For 13 crystals that contain ruthenium, the density and elastic constant C12 given below were calculated with PET-OMat-S using UPET.

| crystal | structure | density (g/cm³) | C12 (GPa) |
|---|---|---|---|
| Al4CuRu | P4/nmm | 4.565 | 80.00 |
| AlRu2O4 | spinel | 6.473 | 145.79 |
| CoRuO3 | R3c | 6.552 | 140.06 |
| Ti3AlRu2 | P4/mmm | 6.842 | 126.78 |
| Co2RuMo3Si3 | P3m1 | 7.238 | 155.09 |
| NbAlAgRu | I-4m2 | 8.478 | 220.04 |
| CoRuAs | P4/nmm | 9.811 | 159.46 |
| Cd3CoAgRu3 | P4mm | 10.153 | 82.78 |
| NiCuRu2 | R3m | 10.510 | 146.25 |
| NiAgRu2 | P4/mmm | 10.992 | 173.73 |
| NbRu6Mo | P4/mmm | 11.338 | 214.72 |
| AlRu2W | Heusler | 11.947 | 248.36 |
| Ni3PtRu4 | P4/mmm | 12.432 | 178.84 |

The density and the elastic constant C12 tend to rise together: a higher density usually means a higher elastic constant C12. For Cd3CoAgRu3 and AlRu2O4, the density is 10.153 g/cm³ and 6.473 g/cm³, and the elastic constant C12 is 82.78 GPa and 145.79 GPa. Here the crystal with the higher density has the lower elastic constant C12, against the tendency. NiCuRu2 and NbAlAgRu also do not follow the rule. Judged by density, NiCuRu2 ranks above NbAlAgRu (10.510 g/cm³ against 8.478 g/cm³), whereas its elastic constant C12 is lower than that of NbAlAgRu, at 146.25 GPa compared with 220.04 GPa. The 3 crystals that contain nickel have a mean density of 11.311 g/cm³, the others one of 8.340 g/cm³.